This table holds electron mean free path at 300 K and shear modulus for 9 crystals that contain niobium. The calculations used PBEsol as implemented in the unnamed code.

```
crystal    structure  electron mean free path at 300 K (nm)  shear modulus (GPa)
TaNbC2          R-3m                                      4                  221
HfNbC2         P-3m1                                      2                  154
ZrTaNbSi6         P2                                     17                  139
NbNi2Rh       P4/mmm                                     50                  121
Nb2W3         I4/mmm                                     17                  107
TaNbW2         F-43m                                     12                   80
HfNbSi2       P4/mmm                                      2                   53
NbVN2           P3m1                                      2                   41
TaNbGe          P3m1                                      6                   38
```

There is no clear trend between shear modulus and electron mean free path at 300 K among these crystals. TaNbC2 has the highest shear modulus, at 221 GPa. TaNbGe has the lowest shear modulus, at 38 GPa.